## Crystals that contain indium compared by formation energy, minimum optical phonon frequency, maximum zone-centre phonon frequency without LO shift and volume per atom

For this exercise we calculated the formation energy, minimum optical phonon frequency, maximum zone-centre phonon frequency without LO shift and volume per atom of 8 crystals that contain indium with PET-MAD-S 1.6, using UPET, and collected the results in the table.

| crystal | formation energy (eV/atom) | min. optical phonon at Γ (cm⁻¹) | max. phonon at Γ, no LO shift (cm⁻¹) | volume per atom (Å³) |
|---|---|---|---|---|
| GaIn4Sb5 (Imm2) | −0.230 | 39 | 201.0 | 33.710 |
| Al3GaInSb5 (Imm2) | −0.244 | 40 | 327.4 | 30.452 |
| SrGa2In2 (Imm2) | −0.417 | 22 | 200.8 | 25.011 |
| MgGaIn (I-4m2) | 0.084 | 69 | 234.5 | 24.066 |
| LiIn2Ge (Heusler) | −0.002 | 53 | 211.6 | 21.799 |
| In2AsN (R3m) | −0.012 | 61 | 501.2 | 21.446 |
| In5AsN4 (R3m) | −0.041 | 37 | 579.9 | 17.611 |
| YGa2InN4 (R3m) | −0.486 | −142 | 643.9 | 11.428 |

Of the crystals in the table, GaIn4Sb5 has the largest volume per atom, 33.710 Å³, and YGa2InN4 has the smallest, 11.428 Å³. In most cases, the crystal with the larger volume per atom has the lower maximum zone-centre phonon frequency without LO shift. Compare Al3GaInSb5 with LiIn2Ge. Although Al3GaInSb5 has the larger volume per atom of the two (30.452 Å³ against 21.799 Å³), its maximum zone-centre phonon frequency without LO shift of 327.4 cm⁻¹ is higher than the 211.6 cm⁻¹ of LiIn2Ge. LiIn2Ge (21.799 Å³) and In2AsN (21.446 Å³) are close in volume per atom, yet they stand well apart in maximum zone-centre phonon frequency without LO shift, at 211.6 cm⁻¹ and 501.2 cm⁻¹. Look for negative entries in the phonon table. By convention these are imaginary frequencies, and an imaginary frequency tells us that the structure is not stable as given.